## Density, volume per atom and lattice parameter c of crystals of space group P2/c that contain oxygen

SevenNet-0 calculations in SevenNet 0.13.0 supplied the density, volume per atom and lattice parameter c of the 11 crystals of space group P2/c that contain oxygen in the following table. Calculations such as these leave open whether all of the crystals can be produced. Some exist only on paper.

| crystal | density (g/cm³) | volume per atom (Å³) | c (Å) |
|---|---|---|---|
| Na3BiO4 | 5.20 | 13.6 | 5.751 |
| YNbO4 | 5.36 | 12.7 | 5.377 |
| LaScAg2O4 | 5.70 | 16.9 | 6.040 |
| TaVBi2O8 | 6.96 | 15.5 | 6.251 |
| LiGaW2O8 | 7.01 | 11.3 | 5.017 |
| YTaO4 | 7.27 | 12.7 | 5.346 |
| LaTaO4 | 7.54 | 14.1 | 5.509 |
| NiWO4 | 7.56 | 11.2 | 5.018 |
| TaInO4 | 7.95 | 12.5 | 5.224 |
| TaAuO4 | 8.95 | 13.7 | 5.118 |
| LuTaO4 | 9.20 | 12.6 | 5.256 |

The volume per atom and the lattice parameter c broadly go together: crystals whose volume per atom is larger mostly have a larger lattice parameter c. An exception is TaAuO4: its volume per atom is larger than that of YNbO4 (13.7 Å³ against 12.7 Å³), yet its lattice parameter c is smaller (5.118 Å against 5.377 Å). The volume per atom ranges from 11.2 Å³ for NiWO4 to 16.9 Å³ for LaScAg2O4.